# Properties of crystals that contain cadmium: formation energy, band gap and effective electron mass

This table gives calculated formation energy, band gap and effective electron mass for 10 crystals that contain cadmium. The calculations used LDA and were run in GPAW.

| crystal | structure | formation energy (eV/atom) | band gap (eV) | electron mass (mₑ) |
|---|---|---|---|---|
| Zn8Cd2Te5Se4S | Pm | -0.4982 | 0.43 | 0.081 |
| ZnCd3Se4 | Cm | -0.5642 | 0.47 | 0.050 |
| MgCd2HgTe4 | Pm | -0.4274 | 0.50 | 0.049 |
| ZnCd3TeSe2S | Cm | -0.5376 | 0.51 | 0.062 |
| ScCdS2Cl | P2/m | -1.2552 | 0.75 | 0.272 |
| Zn5CdSe3S3 | Cm | -0.7298 | 1.02 | 0.119 |
| Mg3Zn2Cd3Se8 | Pm | -0.8226 | 1.16 | 0.108 |
| ZnCdSn2O6 | R3 | -1.7879 | 1.33 | 0.188 |
| ZnBe2CdO4 | Pm | -2.0999 | 1.56 | 0.330 |
| CdSnPbCl6 | P312 | -1.1869 | 1.57 | 0.362 |

In most cases, a crystal with a higher formation energy than another has the smaller effective electron mass of the two. Compared with ZnCd3Se4, Zn8Cd2Te5Se4S has a higher formation energy (-0.4982 eV/atom versus -0.5642 eV/atom) but a larger effective electron mass (0.081 mₑ versus 0.050 mₑ), contrary to the general pattern.

Of the crystals listed, CdSnPbCl6 has the largest effective electron mass, at 0.362 mₑ, and MgCd2HgTe4 has the smallest, at 0.049 mₑ. The 5 crystals that contain selenium have a mean effective electron mass of 0.084 mₑ, compared with 0.240 mₑ for the rest.